### Films that contain cadmium: band gap, ionisation energy and electron affinity

For 8 films that contain cadmium, the table gives the band gap, ionisation energy and electron affinity as calculated with LAK in VASP 6.6.1. Before these calculations, the structures had been relaxed with another method, PBE.

```
crystal           crystal structure                    film  band gap (eV)  ionisation energy (eV)  electron affinity (eV)
CdF2(111)                  fluorite                  19.0 Å          3.666                     8.8                    5.09
CdZnS2(11-20)                   R3m                   8.0 Å          2.615                     6.5                    3.83
Cd3Se2S(110)                 Cmc2_1                   4.2 Å          2.603                     6.3                    3.70
MgCdTe2(11-20)                  R3m                   9.3 Å          2.405                     5.8                    3.42
Zn3Cd2TeSe4(100)               Imm2                   6.3 Å          1.961                     5.7                    3.78
CdTe(110)               zinc blende                   7.0 Å          1.824                     5.5                    3.66
CdHgS2(11-20)                   R3m                   8.4 Å          1.565                     6.2                    4.60
CdHgTeS(11-20)                    –  8 Å, Te at the surface          1.049                     5.0                    3.95
```

The ionisation energy ranges from 5.0 eV for CdHgTeS(11-20) to 8.8 eV for CdF2(111). A higher ionisation energy mostly goes with a larger band gap in this table. Against this tendency, CdHgS2(11-20) has a higher ionisation energy than Zn3Cd2TeSe4(100) (6.2 eV against 5.7 eV) and still a smaller band gap (1.565 eV against 1.961 eV). The 4 crystals that contain tellurium have a mean ionisation energy of 5.5 eV. For the others, the mean is 7.0 eV.